This table holds calculated values of the transverse speed of sound and Young's modulus for 10 crystals of three elements, obtained with PET-OMAD-S in UPET 0.3.1.

| crystal | structure | transverse speed of sound (km/s) | Young's modulus (GPa) |
|---|---|---|---|
| AlB3N4 | Cm | 7.9 | 516.13 |
| MgZnO2 | P-4m2 | 3.1 | 113.44 |
| In2AsP | Imma | 2.2 | 81.56 |
| Y2PS | P4/mmm | 3.3 | 133.39 |
| Al8Ru3Os | Immm | 3.9 | 273.72 |
| LiMgSn | half-Heusler | 1.8 | 32.32 |
| TiVB2 | Amm2 | 6.0 | 435.27 |
| Ta5Pt3Si8 | Pm | 2.2 | 155.40 |
| Ta3NbSe6 | Pm | 2.2 | 116.36 |
| HfTaB4 | Pmmm | 4.1 | 478.66 |

The Young's modulus ranges from 32.32 GPa for LiMgSn to 516.13 GPa for AlB3N4. Crystals with a higher transverse speed of sound tend to have a higher Young's modulus as well, though the relation is not strict. MgZnO2 and Ta5Pt3Si8 go against this tendency: MgZnO2 has the higher transverse speed of sound (3.1 km/s against 2.2 km/s), yet its Young's modulus is lower (113.44 GPa against 155.40 GPa).